Data for films with (110) faces: density of states near the Fermi level and net spin moment per atom

The following table contains calculated values of the density of states near the Fermi level and net spin moment per atom for 12 films with (110) faces. The calculations were carried out in SIESTA with LDA. All calculations were performed on structures previously relaxed with PBEsol.

```
crystal        crystal structure    film  DOS within 0.2 eV of the Fermi level (states/eV per atom)  net moment per atom (μB)
FeNiB(110)                  Fmmm   5.3 Å                                                       0.82                     0.751
MnAu4(110)                  I4/m  13.6 Å                                                       0.41                     0.834
MnNiSb(110)         half-Heusler   6.2 Å                                                       0.43                     1.309
Al2CoAg(110)              P4/mmm   6.0 Å                                                       0.78                     0.040
CoMoSi(110)         half-Heusler   9.7 Å                                                       0.74                     0.000
Co2NiMo2(110)             I4/mmm   7.4 Å                                                       1.50                     0.430
FeCo2Ge(110)             Heusler   6.0 Å                                                       0.78                     1.181
Fe3NiB2(110)                Fmm2   5.4 Å                                                       0.82                     1.054
Al2CoCu(110)              P4/mmm   4.0 Å                                                       0.82                     0.078
FeCo(110)              CsCl type  15.8 Å                                                       0.75                     2.197
AlCo2Cu2(110)               Imm2   6.2 Å                                                       0.85                     0.528
MnFeNi2(110)                Pmmm   4.0 Å                                                       1.00                     1.922
```

No clear relation between the net spin moment per atom and the density of states near the Fermi level is seen in this table. FeCo(110) is found to have the largest net spin moment per atom in the table (2.197 μB), while CoMoSi(110) has the smallest (0.000 μB).